Here the calculated band gaps are shown for 12 crystals of three elements. The values come from MS2 calculations carried out in GPAW. The calculations start from structures that were relaxed earlier with PBE. The mean atomic mass in the table is not a result of the calculations. It follows directly from the chemical formula.

```
crystal	structure	mean atomic mass (u)	band gap (eV)
BaZrO3	cubic perovskite	55	3.5
Si3Ge3N8	P-6	30	3.4
GaInO3	P6_3/mmc	47	1.5
Ga2AsP	Pmn2_1	61	1.2
GeSnO4	I4_1md	43	1.1
AlGa2As3	R3	65	0.9
TlAu3O2	P-3m1	138	0.7
TaVS8	P422	49	0.0
CuGeO2	P3m1	42	0.0
MgSc2Si2	P4mm	34	0.0
BaCd2Sb2	P-3m1	121	0.0
Si4GeC3	P-43m	28	0.0
```

The values in the table do not show any clear tendency linking the band gap with the mean atomic mass.